We compute the band gaps of 10 crystals that contain cadmium with TPSS, using VASP, and collect the results in the table below. The geometries stem from an earlier relaxation at the r2SCAN level. We derive the mean atomic mass from each formula, independently of the calculations.

| crystal | mean atomic mass (u) | band gap (eV) |
|---|---|---|
| TlCdI3 (Cmcm) | 139.50 | 2.238 |
| CdPb2S3 (Immm) | 103.83 | 0.697 |
| Cd2SnTe2Se (P-3m1) | 112.95 | 0.000 |
| Cd2SeS (I2_12_12_1) | 83.96 | 0.982 |
| CdRh2O4 (spinel) | 54.60 | 1.007 |
| Cd3Sb2 (Pn-3m) | 116.15 | 0.000 |
| Cd2SnPb2Te5 (R3m) | 139.59 | 0.000 |
| Cd2AsCl (R3m) | 83.80 | 0.000 |
| Cd2PCl (R3m) | 72.81 | 0.000 |
| Be5CdTe6 (P31m) | 76.92 | 2.155 |

The entries do not reveal a consistent dependence of the mean atomic mass on the band gap.